Band gap and net spin moment per atom across films with (11-20) faces

Here are 12 films with (11-20) faces with their band gap and net spin moment per atom. The values come from HSE06 calculations run in VASP. These runs start from structures that PBEsol had already relaxed.

<table>
<tr><th>crystal</th><th>crystal structure</th><th>film</th><th>band gap (eV)</th><th>net moment per atom (μB)</th></tr>
<tr><td>MnTe(11-20)</td><td>wurtzite</td><td>4.4 Å</td><td>2.5</td><td>2.500</td></tr>
<tr><td>CrTe(11-20)</td><td>NiAs type</td><td>10.1 Å</td><td>0.0</td><td>2.000</td></tr>
<tr><td>Cr2SbTe(11-20)</td><td>P-6m2</td><td>8.0 Å</td><td>0.0</td><td>1.764</td></tr>
<tr><td>KGdS2(11-20)</td><td>R-3m</td><td>4.0 Å</td><td>3.8</td><td>1.750</td></tr>
<tr><td>SrEuAsI(11-20)</td><td>R3m</td><td>4.5 Å</td><td>1.7</td><td>1.750</td></tr>
<tr><td>MnCdTe2(11-20)</td><td>P3m1</td><td>4.5 Å</td><td>2.5</td><td>1.250</td></tr>
<tr><td>MnHgTeSe(11-20)</td><td>P3m1</td><td>8.8 Å</td><td>1.3</td><td>1.250</td></tr>
<tr><td>VSe(11-20)</td><td>–</td><td>7 Å, Se at the surface</td><td>0.0</td><td>1.250</td></tr>
<tr><td>CrAgTe2(11-20)</td><td>P-3m1</td><td>8.3 Å</td><td>0.0</td><td>0.750</td></tr>
<tr><td>CsTmS2(11-20)</td><td>R-3m</td><td>4.0 Å</td><td>3.5</td><td>0.500</td></tr>
<tr><td>Cs2TiPCl(11-20)</td><td>P-6m2</td><td>4.3 Å</td><td>1.7</td><td>0.400</td></tr>
<tr><td>YTiC(11-20)</td><td>–</td><td>7 Å, Ti at the surface</td><td>0.0</td><td>0.324</td></tr>
</table>

Of all the crystals here, YTiC(11-20) has the smallest net spin moment per atom, 0.324 μB, and MnTe(11-20) the largest, 2.500 μB. Band gap and net spin moment per atom don't follow each other in any obvious way here.